**Table of volume per atom and formation energy for crystals of space group Pa-3**

This table holds calculated values, not measured ones: the volume per atom and formation energy of 9 crystals of space group Pa-3, obtained with PET-OMat-S in UPET. I did not calculate the mean atomic mass. It comes directly from the chemical formula.

| crystal | mean atomic mass (u) | volume per atom (Å³) | formation energy (eV/atom) |
|---|---|---|---|
| NbAs2 | 80.92 | 22.2 | 0.16 |
| InSb | 118.29 | 33.0 | -0.04 |
| CuSe2 | 73.83 | 19.4 | -0.08 |
| FeTe2 | 103.68 | 20.7 | -0.15 |
| RuTe2 | 118.76 | 22.4 | -0.32 |
| PdSb2 | 116.65 | 23.6 | -0.33 |
| CoP2 | 40.29 | 13.3 | -0.34 |
| PdP2 | 56.12 | 15.9 | -0.42 |
| SiN2 | 18.70 | 7.5 | -0.56 |

On the whole, the volume per atom is larger where the mean atomic mass is higher, though not in every case. The tendency does not hold for FeTe2 and NbAs2. The mean atomic mass of FeTe2 is 103.68 u and that of NbAs2 is 80.92 u, but the volume per atom of FeTe2, 20.7 Å³, is smaller than the 22.2 Å³ of NbAs2.

The largest volume per atom in the table belongs to InSb, at 33.0 Å³, and the smallest to SiN2, at 7.5 Å³. The mean atomic mass of InSb (118.29 u) is close to that of RuTe2 (118.76 u). Their volumes per atom, however, differ clearly, at 33.0 Å³ and 22.4 Å³.